Maximum zone-centre phonon frequency without LO shift and transverse speed of sound of crystals of the Cu3Au type

We calculated the maximum zone-centre phonon frequency without LO shift and transverse speed of sound of 14 crystals of the Cu3Au type with WC, using SIESTA, and the results are collected in the following table.

```
crystal  max. phonon at Γ, no LO shift (cm⁻¹)  transverse speed of sound (km/s)
VZn3                                   299.96                              3.23
FeAu3                                  186.62                              0.74
TiZn3                                  280.07                              2.81
Ni3Ru                                  240.03                              3.16
Ni3Pd                                  299.74                              3.06
ZnAg3                                  198.29                              1.88
NiAu3                                  200.36                              1.37
Li3Cu                                  456.57                              2.33
CuAg3                                  207.91                              1.98
CuAu3                                  190.14                              1.64
Ag3Au                                  188.06                              1.67
Ag3Sn                                  160.53                              1.64
Fe3Au                                  278.00                              2.16
BaIn3                                  120.73                              1.77
```

The data suggest that the maximum zone-centre phonon frequency without LO shift is generally higher in crystals whose transverse speed of sound is higher. One departure from the trend involves BaIn3 and NiAu3: BaIn3 has the higher transverse speed of sound of the two (1.77 km/s versus 1.37 km/s) but the lower maximum zone-centre phonon frequency without LO shift (120.73 cm⁻¹ versus 200.36 cm⁻¹). The maximum zone-centre phonon frequency without LO shift is highest for Li3Cu (456.57 cm⁻¹) and lowest for BaIn3 (120.73 cm⁻¹).